# Calculated band gaps of crystals that contain tellurium

The following table contains calculated values of band gaps for 9 crystals that contain tellurium. The calculations were carried out in VASP with HSE06. A different method, PBEsol, had been used to relax the crystal structures before these calculations were made. It should be kept in mind that the mean atomic mass follows from the formula and is not a result of the calculations.

```
crystal	band gap (eV)	mean atomic mass (u)
Cs4SnTe4 (P-43m)	2.095	128.97
WMoTeO9 (P3m1)	2.542	45.95
Cd3HgTeSe3 (P3m1)	0.515	112.79
SnPb4Te5 (I4/mmm)	0.734	158.55
ScGe2BiTe4Se (Cm)	0.898	109.84
PtPbTeS (R3m)	0.000	140.49
LiScTe4 (P2_1/c)	0.635	93.72
Mg6TeSe4S (P3m1)	2.289	51.78
BeTe (zinc blende)	2.625	68.31
```

Of all crystals in the table, BeTe has the largest band gap, 2.625 eV, while PtPbTeS has the smallest band gap, 0.000 eV. As a rule, crystals with a larger band gap are seen to have a lower mean atomic mass, although there are exceptions. An exception to this tendency is formed by Cs4SnTe4 and LiScTe4. The band gap of Cs4SnTe4 is larger (2.095 eV against 0.635 eV), yet its mean atomic mass (128.97 u) is higher than that of LiScTe4 (93.72 u).